Ionisation energy, electron affinity and minimum direct gap for a set of films with (010) faces

For 6 films with (010) faces, the table gives the ionisation energy, electron affinity and minimum direct gap. These are calculated values, obtained with PBE in CP2K.

```
crystal,crystal structure,film,ionisation energy (eV),electron affinity (eV),minimum direct gap (eV)
Li2TaNbO6(010),Amm2,13.3 Å,7.796,4.5,3.28
LiInSe2(010),Pna2_1,17.1 Å,6.106,4.4,1.70
Si2Ge3Sn(010),Imm2,"18.2 Å, H-capped",3.893,3.5,0.52
PbCO3(010),Pnma,7.9 Å,6.791,3.3,3.48
ZrHfO4(010),Pc,10.6 Å,7.206,3.2,4.01
YF3(010),Pnma,3.5 Å,9.272,2.5,6.86
```

At 6.86 eV, YF3(010) tops the table in minimum direct gap, while Si2Ge3Sn(010) sits at the bottom with 0.52 eV. There is a general tendency for a higher ionisation energy to go with a larger minimum direct gap. Do not expect it to hold for every pair. A case that breaks the pattern is Li2TaNbO6(010). Its ionisation energy of 7.796 eV is higher than the 6.791 eV of PbCO3(010), and yet its minimum direct gap, at 3.28 eV, is smaller than the 3.48 eV of PbCO3(010).